**Sheets that contain indium: ionisation energy and electron affinity**

Listed below are 17 sheets that contain indium with their ionisation energy and electron affinity, as calculated with HSE06@PBE in GPAW. The crystal structures had been relaxed beforehand with r2SCAN+D3(BJ).

<table>
<tr><th>crystal</th><th>form</th><th>ionisation energy (eV)</th><th>electron affinity (eV)</th></tr>
<tr><td>Ga3InSe4</td><td>2 layers</td><td>5.97</td><td>3.913</td></tr>
<tr><td>Ga2In4TeSe5</td><td>single layer</td><td>5.93</td><td>4.096</td></tr>
<tr><td>Ga3In3Se4S2</td><td>single layer</td><td>6.33</td><td>3.914</td></tr>
<tr><td>GaInS2</td><td>2 layers</td><td>6.71</td><td>4.318</td></tr>
<tr><td>GaInSeS</td><td>single layer</td><td>5.86</td><td>3.347</td></tr>
<tr><td>In2SeS</td><td>3 layers</td><td>5.97</td><td>3.692</td></tr>
<tr><td>In2Se3</td><td>2 layers</td><td>5.87</td><td>4.354</td></tr>
<tr><td>In4Se3S</td><td>2 layers</td><td>6.11</td><td>4.252</td></tr>
<tr><td>GaIn3Te4</td><td>single layer</td><td>5.74</td><td>3.736</td></tr>
<tr><td>InTe</td><td>2 layers</td><td>5.36</td><td>3.787</td></tr>
<tr><td>InS</td><td>3 layers</td><td>6.45</td><td>4.489</td></tr>
<tr><td>GaInSe2</td><td>2 layers</td><td>6.04</td><td>4.287</td></tr>
<tr><td>InSe</td><td>4 layers</td><td>5.79</td><td>3.855</td></tr>
<tr><td>Ga5InTe6</td><td>single layer</td><td>5.31</td><td>3.270</td></tr>
<tr><td>GaIn3Se3S</td><td>2 layers</td><td>6.12</td><td>4.282</td></tr>
<tr><td>GaIn2Se3</td><td>2 layers</td><td>5.97</td><td>4.090</td></tr>
<tr><td>InBr3</td><td>2 layers</td><td>8.06</td><td>4.128</td></tr>
</table>

The crystals with the larger electron affinity generally also had the higher ionisation energy. The tendency did not hold for In2Se3 and Ga3In3Se4S2. With a larger electron affinity (4.354 eV against 3.914 eV), In2Se3 nevertheless had the lower ionisation energy of the two (5.87 eV against 6.33 eV).